**Tin-doped crystals compared by change in volume per atom and distance to the site's neighbours**

The table below lists the change in volume per atom and distance to the site's neighbours of 11 tin-doped crystals, all calculated with PBE in VASP 6.6.1.

| crystal | crystal structure | defect | change in volume (%) | mean distance to neighbours (Å) |
|---|---|---|---|---|
| Au2Bi | cubic Laves | Sn-doped, cell of 24 atoms | -0.358 | 3.37 |
| Nb4FeSi | P4/mcc | Sn-doped, cell of 24 atoms | 2.867 | 2.79 |
| GaInSbAs | R3m | Sn-doped, cell of 28 atoms | 0.786 | 2.78 |
| In4AsP3 | Amm2 | Sn-doped, cell of 32 atoms | 1.595 | 2.77 |
| GaAlSb2 | P-4m2 | Sn-doped, cell of 32 atoms | 0.061 | 2.66 |
| SrCuSb | P6_3/mmc | Sn-doped, cell of 24 atoms | 0.462 | 2.60 |
| GaP | R3m | Sn-doped, +1.6% biaxial strain in the (111) plane, cell of 32 atoms | 1.036 | 2.58 |
| Ba2TaBiO6 | R-3 | Sn-doped, cell of 40 atoms | -1.258 | 2.29 |
| In3BiO6 | R3 | Sn-doped, cell of 30 atoms | 0.610 | 2.17 |
| Al2GaInN4 | P-42m | Sn-doped, cell of 32 atoms | 0.927 | 2.09 |
| TaNbO5 | Cm | Sn-doped, cell of 28 atoms | 0.738 | 2.08 |

We looked for a connection between the change in volume per atom and the distance to the site's neighbours in these data, but there is no clear one. If we split the table, the 3 crystals that contain bismuth come to a mean change in volume per atom of -0.335 %, against 1.059 % for all others. Of all the crystals in the table, Sn-doped Nb4FeSi has the largest change in volume per atom at 2.867 %, while Sn-doped Ba2TaBiO6 has the smallest change in volume per atom at -1.258 %.